For this exercise we take 11 crystals of two elements and tabulate their formation energy and mean nearest-neighbour distance, values that were calculated with PBEsol using VASP. Unlike the other columns, the mean atomic mass needs no calculation of this kind, since it follows from the formula.

\begin{tabular}{lrrrr}
\hline
crystal & structure & mean atomic mass (u) & formation energy (eV/atom) & mean nearest-neighbour distance (Å) \\
\hline
V3Al & Pm-3n & 45 & -0.13 & 2.45 \\
CuIr2 & P4/mmm & 149 & 0.91 & 2.45 \\
Zn4As3 & R-3m & 69 & 0.11 & 2.56 \\
TaNi3 & Pmmn & 89 & -0.38 & 2.50 \\
InAg & Fd-3m & 111 & 0.09 & 2.98 \\
Ni3N & P6\_322 & 48 & -0.07 & 1.86 \\
Fe7Ni & Pmmm & 56 & 0.03 & 2.42 \\
AsTe & NiAs type & 101 & 0.17 & 2.94 \\
Cu2O & Pn-3m & 48 & -0.41 & 1.83 \\
NiAg3 & P-6m2 & 96 & 0.16 & 2.69 \\
LiBr & wurtzite & 43 & -1.66 & 2.51 \\
\hline
\end{tabular}

The formation energy is highest for CuIr2, at 0.91 eV/atom, and lowest for LiBr, at -1.66 eV/atom. Broadly speaking, the crystals with a higher formation energy are also those with a higher mean atomic mass, though the link is a tendency rather than a rule.

Ni3N and TaNi3 go against this tendency. Ni3N has the higher formation energy (-0.07 eV/atom against -0.38 eV/atom), yet its mean atomic mass is lower: 48 u against 89 u. A second exception appears when NiAg3 is compared with InAg. NiAg3 has the higher formation energy (0.16 eV/atom against 0.09 eV/atom), yet its mean atomic mass of 96 u is lower than the 111 u found for InAg.